The table lists the elastic constant C13, volume per atom and Poisson's ratio of 13 crystals that contain selenium, calculated at the MACE-MPA-0+D3(BJ) level with MACE 0.3.16.

| crystal | structure | C13 (GPa) | volume per atom (Å³) | Poisson's ratio |
|---|---|---|---|---|
| Al3GaSe6 | R3 | 46 | 20.4 | 0.33 |
| Ge2SeS3 | P3m1 | 15 | 20.4 | 0.30 |
| BeCdSeS | P3m1 | 41 | 21.0 | 0.33 |
| ZrTiSe2S2 | P3m1 | 15 | 21.6 | 0.30 |
| Hf5SeS9 | P3m1 | 11 | 21.8 | 0.26 |
| Hf4SeS7 | P3m1 | 11 | 21.9 | 0.25 |
| Hf2Se3S | P-3m1 | 11 | 23.3 | 0.20 |
| Sn3Se2S4 | P3m1 | 8 | 23.5 | 0.25 |
| ScAlSe3 | P3m1 | 18 | 24.1 | 0.26 |
| MgZn3CdSe5 | R3m | 36 | 24.6 | 0.35 |
| Mg3ZnSe4 | P3m1 | 34 | 25.3 | 0.34 |
| Zn2Cd2TeSe2S | P3m1 | 35 | 26.3 | 0.35 |
| CdSe | wurtzite | 31 | 29.0 | 0.38 |

In general, the elastic constant C13 is higher where the Poisson's ratio is higher, although the relation is not strict. One departure from the trend concerns CdSe and Al3GaSe6: the Poisson's ratio of CdSe is higher (0.38 versus 0.33), yet its elastic constant C13 (31 GPa) is lower than that of Al3GaSe6 (46 GPa). The elastic constant C13 ranges from 8 GPa for Sn3Se2S4 to 46 GPa for Al3GaSe6. The mean elastic constant C13 is 36 GPa for the 4 crystals that contain cadmium and 19 GPa for all others.